Calculated degree of spin polarisation near the Fermi level, density of states near the Fermi level and formation energy of crystals of space group Cm

For 16 crystals of space group Cm, the degree of spin polarisation near the Fermi level, density of states near the Fermi level and formation energy were calculated with PBEsol in VASP 6.6.1 and are given in the table.

\begin{tabular}{lrrr}
\hline
crystal & degree of spin polarisation (\%) & DOS within 0.2 eV of the Fermi level (states/eV per atom) & formation energy (eV/atom) \\
\hline
CoNi3Pt2 & 67.1 & 1.3 & -0.0325 \\
Co4Ni2Ru & 28.8 & 1.3 & 0.0845 \\
Fe3CoNiPd & 58.5 & 0.8 & 0.0197 \\
Fe3Cu3Se4 & 34.4 & 0.7 & -0.0052 \\
TiAlIn2SbAs3 & 82.4 & 0.4 & -0.1388 \\
CrW2MoN4 & 16.5 & 0.6 & -0.5001 \\
Ti2FeSeO3 & 88.8 & 0.3 & -1.9951 \\
Al4Co2Pt & 15.9 & 0.5 & -0.5395 \\
Zn3CuO4 & 54.0 & 0.4 & -1.1927 \\
Co2Ni & 68.3 & 0.9 & -0.0034 \\
CrMoN3F3 & 47.0 & 0.2 & -0.9864 \\
Fe3Ni3Se4 & 44.3 & 0.9 & -0.0850 \\
Fe2CoPtB2 & 45.5 & 0.9 & -0.2285 \\
Fe2CoPdB2 & 43.8 & 0.9 & -0.1827 \\
Fe2CoNiB2 & 42.4 & 0.9 & -0.3171 \\
FeCo5 & 52.0 & 0.9 & 0.0271 \\
\hline
\end{tabular}

Among these crystals, the degree of spin polarisation near the Fermi level is highest for Ti2FeSeO3 (88.8 %) and lowest for Al4Co2Pt (15.9 %). The degree of spin polarisation near the Fermi level and the density of states near the Fermi level appear unrelated across these crystals.

These results do not establish that every crystal listed can be synthesised. Some of the crystals are known only from calculations.